# Calculated electronic permittivity and minimum optical phonon frequency of crystals that contain lithium

Here we collect 9 crystals that contain lithium. For each one the table gives the electronic permittivity and minimum optical phonon frequency, calculated with PBEsol using VASP 6.6.1.

| crystal | electronic relative permittivity | min. optical phonon at Γ (cm⁻¹) |
|---|---|---|
| Li2S (antifluorite) | 4.0 | 337.9 |
| LiSbO3 (R-3) | 3.6 | 140.8 |
| LiNO3 (R-3c) | 2.7 | 132.4 |
| Li2ZnCdF6 (R3) | 2.5 | 119.2 |
| LiN3 (R-3m) | 2.8 | 114.1 |
| LiPF6 (R-3) | 1.9 | 82.1 |
| Li2CuI3 (P-3m1) | 5.7 | 27.5 |
| LiS3I (P6_3) | 5.2 | 19.7 |
| Li6AsClO5 (F-43m) | 2.9 | −103.5 |

Knowing the electronic permittivity of one of these crystals tells you little about its minimum optical phonon frequency. Li2CuI3 comes out on top in electronic permittivity, at 5.7, while LiPF6 sits at the bottom with 1.9.

A word on reading the table: frequencies listed as negative are really imaginary. Their presence tells us that this form of the structure is not stable.